Summary of bulk modulus and Poisson's ratio for crystals of two elements

We calculated the bulk modulus and Poisson's ratio of 11 crystals of two elements with MS2, using GPAW, and the results are given below.

```
crystal     structure  bulk modulus (GPa)  Poisson's ratio
NiO         rock salt               215.4             0.32
GaSb      zinc blende                54.8             0.25
NbMo        CsCl type               226.4             0.33
Mg2Ge    antifluorite                55.1             0.17
PbS         rock salt                59.4             0.27
GeS         rock salt                70.4             0.21
Mg2Sn    antifluorite                44.6             0.25
CdTe         wurtzite                40.6             0.35
CeS         rock salt                94.8             0.27
PbTe        rock salt                43.7             0.24
InAs      zinc blende                57.7             0.29
```

No clear relation between bulk modulus and Poisson's ratio showed up in this table. A close match in bulk modulus between GaSb and Mg2Ge, 54.8 GPa and 55.1 GPa, did not carry over to the Poisson's ratio, which was 0.25 and 0.17.